Below are 6 crystals of space group Pm that contain selenium with their formation energy, band gap and lattice parameter b. All values are calculated, with PBEsol in CP2K.

```
crystal      formation energy (eV/atom)  band gap (eV)   b (Å)
TaNbSe5                         -0.3423           0.00  4.9755
Cd3HgTe2Se2                     -0.3657           0.00  4.4855
ZnCd3Te2Se2                     -0.4518           0.24  4.3927
Hg2Pb6Se5S3                     -0.4389           0.62  4.3354
Cd2Pb6Se5S3                     -0.5340           0.32  4.2301
Zn2Pb6Se5S3                     -0.5282           0.37  4.1977
```

The lattice parameter b of TaNbSe5, 4.9755 Å, is the largest in the table, and that of Zn2Pb6Se5S3, 4.1977 Å, is the smallest. As a rule, the formation energy and the lattice parameter b rise together in this table, though not in every case. The tendency does not hold for Hg2Pb6Se5S3 and ZnCd3Te2Se2. The formation energy of Hg2Pb6Se5S3 is higher (-0.4389 eV/atom against -0.4518 eV/atom), but its lattice parameter b (4.3354 Å) is smaller than that of ZnCd3Te2Se2 (4.3927 Å). For the crystals that contain lead, 3 in all, the lattice parameter b averages 4.2544 Å, while the others average 4.6179 Å.